# Oxygen vacancies in crystals that contain oxygen: calculated maximum gap near the Fermi level and defect formation energy

The table below summarises the maximum gap near the Fermi level and defect formation energy of 14 oxygen vacancies in crystals that contain oxygen. All values were obtained from PBEsol calculations performed in GPAW.

```
crystal    crystal structure                                               defect  max. gap near the Fermi level (eV)  defect formation energy (eV)
SiO2                      P1            O vacancy (site 1 of 8), cell of 23 atoms                               4.718                         1.345
Al2O3                    R3m            O vacancy (site 1 of 3), cell of 34 atoms                               3.293                         0.634
LaYO3                   P3m1            O vacancy (3-fold site), cell of 29 atoms                               2.959                         6.396
TiO2                P4_2/mnm                          O vacancy, cell of 23 atoms                               2.218                         4.863
SnSiO4               P-42_1m            O vacancy (3-fold site), cell of 23 atoms                               1.810                         4.337
K2TaNbO6              P4/mmm           O vacancy (next to 2 Nb), cell of 29 atoms                               1.778                         5.218
AlInO3                   R3c                          O vacancy, cell of 39 atoms                               1.631                         4.806
TiSnPb2O6               Amm2            O vacancy (site 4 of 5), cell of 29 atoms                               1.615                         3.451
MgZn2O3                 P3m1            O vacancy (site 4 of 6), cell of 35 atoms                               1.463                         3.819
ScZnInO4                 R3m  O vacancy (next to 1 Sc and 3 Zn), cell of 27 atoms                               1.013                         4.609
MgZnO2                 P-3m1           O vacancy (next to 6 Zn), cell of 47 atoms                               0.950                         4.242
Ti3Zn2O8                R-3m            O vacancy (4-fold site), cell of 25 atoms                               0.870                         5.551
MgIn4CdO8              F-43m  O vacancy (next to 1 Cd and 3 In), cell of 27 atoms                               0.523                         3.659
HfGeSn2O8               Immm  O vacancy (next to 1 Hf and 2 Sn), cell of 23 atoms                               0.296                         4.428
```

No clear relationship between the maximum gap near the Fermi level and the defect formation energy emerges from this table. The defects considered are neutral, with formation energies referenced to exchange of atoms with the elemental phases.